# Results for crystals of space group Pc: formation energy, density and Young's modulus

For 8 crystals of space group Pc, the table lists formation energy, density and Young's modulus. These are calculated values, obtained with PET-MAD-S 1.6 in UPET 0.3.1. The mean atomic mass follows from the formula alone and needs no calculation of this kind.

| crystal | formation energy (eV/atom) | density (g/cm³) | Young's modulus (GPa) | mean atomic mass (u) |
|---|---|---|---|---|
| TaNbN2 | −1.334 | 11.558 | 526.4 | 75.47 |
| Nb2AsN | −0.640 | 7.435 | 209.7 | 68.69 |
| Ta2PN2Cl | −0.918 | 8.853 | 163.4 | 76.06 |
| Al3Ga3Sb2As2P2 | −0.430 | 4.318 | 94.6 | 62.12 |
| AlGaCu2Te4 | −0.396 | 5.557 | 60.7 | 91.77 |
| Al2CuAgSe4 | −0.737 | 4.870 | 59.2 | 67.66 |
| ZrWTe4 | −0.269 | 7.791 | 57.2 | 130.91 |
| Cu3AsSe4 | −0.146 | 5.647 | 37.2 | 72.68 |

- If you compare two crystals, the one with the higher formation energy usually has the lower Young's modulus.
- Al3Ga3Sb2As2P2 goes against this: its formation energy is higher than that of Al2CuAgSe4 (−0.430 eV/atom against −0.737 eV/atom), yet its Young's modulus is higher (94.6 GPa against 59.2 GPa).
- Split the table into the 3 crystals that contain nitrogen and the rest, and the mean formation energy is −0.964 eV/atom in the first group and −0.396 eV/atom in the second.
- Cu3AsSe4 has the highest formation energy in the table, at −0.146 eV/atom, and TaNbN2 the lowest, at −1.334 eV/atom.